The table below covers 12 crystals of three elements. Its columns give the density and mean nearest-neighbour distance. None of these values was measured. They come from PBEsol calculations in CP2K. Unlike the other columns, the mean atomic mass depends only on the formula.

\begin{tabular}{lrrr}
\hline
crystal & mean atomic mass (u) & density (g/cm³) & mean nearest-neighbour distance (Å) \\
\hline
Ge9Sn2C (Cm) & 75.26 & 5.40 & 2.336 \\
ZrHfV4 (F-43m) & 78.91 & 8.19 & 2.715 \\
Na2HgSn (F-43m) & 91.32 & 6.21 & 3.166 \\
NiPtMo2 (Pmm2) & 111.42 & 13.26 & 2.666 \\
V4CN3 (Cmmm) & 32.23 & 6.25 & 2.023 \\
Al2CoRu (P4/mmm) & 53.49 & 7.15 & 2.513 \\
Si2N2O (Cmc2\_1) & 20.04 & 2.76 & 1.676 \\
Mg2SeS (P4/mmm) & 39.91 & 3.41 & 2.687 \\
CdGeAs2 (I-42d) & 83.72 & 5.38 & 2.523 \\
LaInGe (P-6m2) & 108.79 & 6.98 & 2.902 \\
SrCd2O3 (Immm) & 60.07 & 6.68 & 2.286 \\
Al5NiCu (Cm) & 36.74 & 4.21 & 2.537 \\
\hline
\end{tabular}

Na2HgSn has the largest mean nearest-neighbour distance in the table, at 3.166 Å. Si2N2O has the smallest mean nearest-neighbour distance, at 1.676 Å. In most cases a larger mean nearest-neighbour distance goes with a higher mean atomic mass. The tendency does not always hold. For Mg2SeS the mean nearest-neighbour distance is 2.687 Å, for Ge9Sn2C it is 2.336 Å. The mean atomic mass of Mg2SeS is 39.91 u, which is lower than the 75.26 u of Ge9Sn2C.